Using UPET 0.3.1 with PET-OMat-S, the elastic constant C33, elastic constant C11 and transverse speed of sound were calculated for 17 crystals of four elements, and the table below presents them side by side.

```
crystal	structure	C33 (GPa)	C11 (GPa)	transverse speed of sound (km/s)
YAl2GaN4	P-42m	215	211.86	3.6
Cr4GaSiC2	P-6m2	321	304.83	4.1
NaFeBi2O6	R3	123	181.06	2.6
Rb2GaTlCl6	P4/mmm	38	38.11	1.5
Li2Cr3SeO8	R-3m	260	199.17	4.1
Co3GeSnS2	R-3m	189	168.49	3.0
CdCuGe2P4	I-4	94	98.35	2.6
Sr3HfMn2O9	P4/mmm	294	265.01	3.9
InNi3AuBi	P3m1	169	156.94	1.4
YFeBi2O6	R3	120	166.63	2.1
MnCoC2O6	R-3	124	214.08	3.6
TiGaNiRu	P4mm	301	269.60	3.0
TaAlRhRu	P4mm	266	285.02	2.5
InBSbN	R3m	182	158.02	2.7
Zn2Cd3SeS4	R3m	105	83.99	2.1
ScTi2BiO6	R3	145	267.03	2.9
GaB2Sb2As	P3m1	136	114.25	2.5
```

Averaged over the 4 crystals that contain bismuth, the transverse speed of sound comes to 2.2 km/s. The remaining crystals give a mean of 3.0 km/s. Crystals with a higher transverse speed of sound tend to have a higher elastic constant C11 as well, although this is a tendency rather than a strict rule. Compare Li2Cr3SeO8 with TaAlRhRu: Li2Cr3SeO8 has the higher transverse speed of sound, 4.1 km/s against 2.5 km/s, while its elastic constant C11 of 199.17 GPa is lower than the 285.02 GPa of TaAlRhRu. Another case runs against the tendency too. The transverse speed of sound of CdCuGe2P4 is higher than that of YFeBi2O6, 2.6 km/s as against 2.1 km/s, but CdCuGe2P4 shows a lower elastic constant C11, 98.35 GPa as opposed to 166.63 GPa.